# Calculated volume per atom, density and formation energy of crystals that contain molybdenum

The table below lists the volume per atom, density and formation energy of 10 crystals that contain molybdenum, all calculated with PBEsol in GPAW.

<table>
<tr><th>crystal</th><th>structure</th><th>volume per atom (Å³)</th><th>density (g/cm³)</th><th>formation energy (eV/atom)</th></tr>
<tr><td>Ba3TiMoO8</td><td>R3m</td><td>16.491</td><td>5.296</td><td>-2.8159</td></tr>
<tr><td>W2MoO9</td><td>P4/mmm</td><td>13.675</td><td>6.148</td><td>-2.0685</td></tr>
<tr><td>Cr3MoO12</td><td>P4mm</td><td>13.831</td><td>3.331</td><td>-1.5677</td></tr>
<tr><td>MoTe3O12</td><td>P4/mmm</td><td>13.358</td><td>5.211</td><td>-1.0763</td></tr>
<tr><td>ZrTiMo4N6</td><td>P-3m1</td><td>10.030</td><td>8.373</td><td>-0.9323</td></tr>
<tr><td>HfMoAs4</td><td>Cm</td><td>17.928</td><td>8.863</td><td>-0.5226</td></tr>
<tr><td>TaMoSi2Ge2</td><td>C2/m</td><td>14.636</td><td>9.045</td><td>-0.3772</td></tr>
<tr><td>TaVMoC3</td><td>P3m1</td><td>10.013</td><td>10.057</td><td>-0.3424</td></tr>
<tr><td>VMoSi2</td><td>Pmmm</td><td>13.410</td><td>6.286</td><td>-0.2624</td></tr>
<tr><td>PtIrRuMo3</td><td>Amm2</td><td>14.572</td><td>14.742</td><td>-0.1450</td></tr>
</table>

The data suggest that the density tends to increase with the formation energy, even if not every crystal follows this. One exception concerns Cr3MoO12 and Ba3TiMoO8. The formation energy is higher for Cr3MoO12 (-1.5677 eV/atom) than for Ba3TiMoO8 (-2.8159 eV/atom), while the density of Cr3MoO12, at 3.331 g/cm³, is lower than that of Ba3TiMoO8, at 5.296 g/cm³. Another case that does not fit is MoTe3O12 against W2MoO9. Although MoTe3O12 has the higher formation energy, at -1.0763 eV/atom rather than -2.0685 eV/atom, its density of 5.211 g/cm³ is lower than the 6.148 g/cm³ calculated for W2MoO9. PtIrRuMo3 comes out with the highest formation energy in the table, -0.1450 eV/atom, whilst Ba3TiMoO8 has the lowest formation energy, -2.8159 eV/atom.